## Crystals that contain phosphorus: density, static permittivity and band gap

The following table gives density, static permittivity and band gap for 12 crystals that contain phosphorus, as calculated by the unnamed code at the r2SCAN level. The mean atomic mass listed for each crystal follows directly from its formula.

```
crystal,structure,density (g/cm³),static relative permittivity,band gap (eV),mean atomic mass (u)
InPS4,I-4,3.040,8.5,2.87,45.7
InPSe2S2,C2,3.772,9.0,2.23,61.3
AlPSe2S2,C2,3.118,7.5,2.08,46.7
AlGa5P6,C222,3.826,11.1,1.88,46.8
Al2In2AsP3,Pmm2,3.977,11.3,1.71,56.4
Ag2AsPN4,I-4,6.598,11.6,1.65,47.2
BeAl2SiP4,I-42m,2.393,9.8,1.63,26.9
AlGa3InBP6,P1,3.905,11.5,1.49,45.6
Al2Ga4P3N3,C222,4.287,11.9,1.41,39.0
Al3BP4,P-43m,2.467,10.1,1.31,27.0
B2AsP,Cm,4.188,9.0,1.24,31.9
Y3ZnTlP4,P-43m,4.035,11.5,1.21,73.4
```

Static permittivity ranges from 7.5 for AlPSe2S2 to 11.9 for Al2Ga4P3N3. The data show a general tendency for density to increase as static permittivity increases. AlGa5P6 departs from the tendency relative to B2AsP: static permittivity 11.1 against 9.0, density 3.826 g/cm³ against 4.188 g/cm³. Its density is thus lower although its static permittivity is higher. The tendency also fails for BeAl2SiP4 relative to AlPSe2S2. With static permittivity values of 9.8 and 7.5, BeAl2SiP4 has the higher static permittivity, whereas its density of 2.393 g/cm³ is lower than the value of 3.118 g/cm³ for AlPSe2S2. The 3 crystals that contain sulfur have a mean static permittivity of 8.3. For the others, the mean is 10.9.